This table gives ionisation energy, minimum direct gap and electron affinity for 10 films with (010) faces. The values are not measured. They were calculated with r2SCAN, using VASP. Before these calculations, the structures had been relaxed with PBEsol, which is a different method.

| crystal | crystal structure | film | ionisation energy (eV) | minimum direct gap (eV) | electron affinity (eV) |
|---|---|---|---|---|---|
| Y2Sc3N5(010) | Immm | 4.7 Å | 3.142 | 0.927 | 2.21 |
| SnPb2TeSe2(010) | Immm | 13.1 Å | 4.031 | 0.658 | 3.50 |
| LaCO(010) | C2/m | 7.9 Å | 4.723 | 3.323 | 1.54 |
| AlGaInSb3(010) | Cm | 19.9 Å | 4.789 | 0.860 | 3.96 |
| In2IBr(010) | Amm2 | 11.6 Å | 5.021 | 1.834 | 3.52 |
| AlGaIn3P5(010) | Imm2 | 6.0 Å | 5.392 | 0.943 | 4.87 |
| Ge3Sn(010) | P2_1/m | 4.1 Å, H-capped | 5.517 | 3.128 | 2.78 |
| Al2InP3(010) | Imm2 | 11.9 Å | 5.794 | 1.999 | 4.40 |
| Ca2ZrSnS6(010) | P2_1/c | 14.0 Å | 6.333 | 1.230 | 5.18 |
| AlHO2(010) | Pnma | 4.3 Å | 8.867 | 4.604 | 4.31 |

Ca2ZrSnS6(010) has the largest electron affinity, 5.18 eV. LaCO(010) has the smallest, 1.54 eV. Crystals with a larger electron affinity mostly have a higher ionisation energy as well. This is a tendency, not a strict rule. AlGaInSb3(010) and Ge3Sn(010) do not follow this tendency. AlGaInSb3(010) has the larger electron affinity (3.96 eV against 2.78 eV), but its ionisation energy is lower (4.789 eV against 5.517 eV). A further exception is AlGaIn3P5(010) compared with AlHO2(010). The electron affinity of AlGaIn3P5(010) is larger (4.87 eV versus 4.31 eV), while its ionisation energy is lower (5.392 eV versus 8.867 eV). For the 4 crystals that contain aluminium, the mean electron affinity is 4.38 eV, compared with 3.12 eV for the others.